Calculated formation energy, maximum zone-centre phonon frequency without LO shift and Fermi velocity of crystals of two elements

For 11 crystals of two elements, the formation energy, maximum zone-centre phonon frequency without LO shift and Fermi velocity were calculated with HSE06, using the unnamed plane-wave code, and are listed below.

| crystal | structure | formation energy (eV/atom) | max. phonon at Γ, no LO shift (cm⁻¹) | mean Fermi velocity (×10⁵ m/s) |
|---|---|---|---|---|
| Hf2N | CdI2 type | −1.29 | 510.00 | 4.140 |
| TiAl3 | Cu3Au type | −0.41 | 353.89 | 5.861 |
| Al3Pt | Cu3Au type | −0.53 | 347.47 | 8.028 |
| CoS | NiAs type | −0.25 | 325.70 | 5.064 |
| TiGe | NiAs type | −0.49 | 321.62 | 4.195 |
| TiMo3 | Immm | −0.12 | 309.22 | 6.168 |
| VMo | CsCl type | −0.15 | 307.46 | 7.980 |
| TiCu2 | P6/mmm | −0.03 | 231.20 | 5.255 |
| Ta2Ru | I4/mmm | −0.44 | 215.95 | 4.806 |
| Ba3Co | Cmmm | 0.48 | 103.34 | 3.971 |
| SnSb | rock salt | 0.05 | 66.70 | 15.433 |

Of all entries, Ba3Co has the highest formation energy (0.48 eV/atom) and Hf2N the lowest formation energy (−1.29 eV/atom). Across the table, the formation energy mostly decreases as the maximum zone-centre phonon frequency without LO shift increases. TiMo3 and Ta2Ru depart from this tendency. The maximum zone-centre phonon frequency without LO shift of TiMo3 is higher (309.22 cm⁻¹ against 215.95 cm⁻¹), but its formation energy is higher (−0.12 eV/atom against −0.44 eV/atom). The comparison of TiAl3 with TiGe gives a further exception. Although the maximum zone-centre phonon frequency without LO shift of TiAl3 is higher (353.89 cm⁻¹ against 321.62 cm⁻¹), its formation energy is higher than that of TiGe (−0.41 eV/atom against −0.49 eV/atom).